Below are calculated values of the outward shift of the neighbours and defect formation energy for 10 point defects in crystals that contain sulfur, obtained with PET-OMat-S in UPET.

| crystal | crystal structure | defect | mean outward shift of neighbours (Å) | defect formation energy (eV) |
|---|---|---|---|---|
| GaS | – | Ga vacancy, sheet, cell of 35 atoms | −0.303 | 1.0 |
| TiSeS | – | Ti vacancy, sheet, cell of 35 atoms | 0.078 | 5.7 |
| Ga3In2P3S3 | Pmm2 | P vacancy (next to 4 Ga), cell of 32 atoms | −0.170 | 3.1 |
| Pb4SeS3 | Pm-3m | Se vacancy, cell of 31 atoms | −0.103 | 2.0 |
| SnPb2SeS2 | P3m1 | Sn vacancy, +1% biaxial strain in the (0001) plane, cell of 23 atoms | 0.068 | 1.5 |
| Hf3Te2Se2S2 | – | S vacancy, sheet, cell of 26 atoms | 0.359 | 3.3 |
| Cd4TeSeS2 | Amm2 | Cd-on-Te antisite, cell of 32 atoms | −0.035 | 2.7 |
| Li2Mg3As2S | P4/mmm | As vacancy, cell of 31 atoms | 0.187 | 1.8 |
| Mg2SeS | Cm | Mg vacancy (site 6 of 6), cell of 35 atoms | −0.238 | 5.0 |
| MgZn5Te3S3 | P3m1 | Zn-on-Te antisite (site 3 of 3), cell of 36 atoms | −0.097 | 2.9 |

Within this table, the outward shift of the neighbours and the defect formation energy show no clear relation to each other. The S vacancy in Hf3Te2Se2S2 stands out with the largest outward shift of the neighbours, 0.359 Å, whereas the smallest value, −0.303 Å, is found for the Ga vacancy in GaS. The defects are neutral, and their energies are for atoms exchanged with the pure elements.